Values of net spin moment per atom and formation energy for 10 crystals of space group C2/m. They were calculated in GPAW 26.7.0 with PBE.

| crystal | net moment per atom (μB) | formation energy (eV/atom) |
|---|---|---|
| Mn5Al2Ga3 | 1.208 | -0.18 |
| MnSnSb2O8 | 0.384 | -1.25 |
| Fe2PbAs2H2O10 | 0.561 | -1.13 |
| FeGe | 0.719 | -0.10 |
| Na2CoSnO4 | 0.375 | -1.42 |
| MnFe3 | 0.000 | 0.05 |
| Fe7Ni | 2.228 | 0.01 |
| AlNi5 | 0.151 | -0.26 |
| MnPbTe2 | 0.000 | -0.19 |
| TiV2WO8 | 0.313 | -2.39 |

There is no clear link between net spin moment per atom and formation energy here.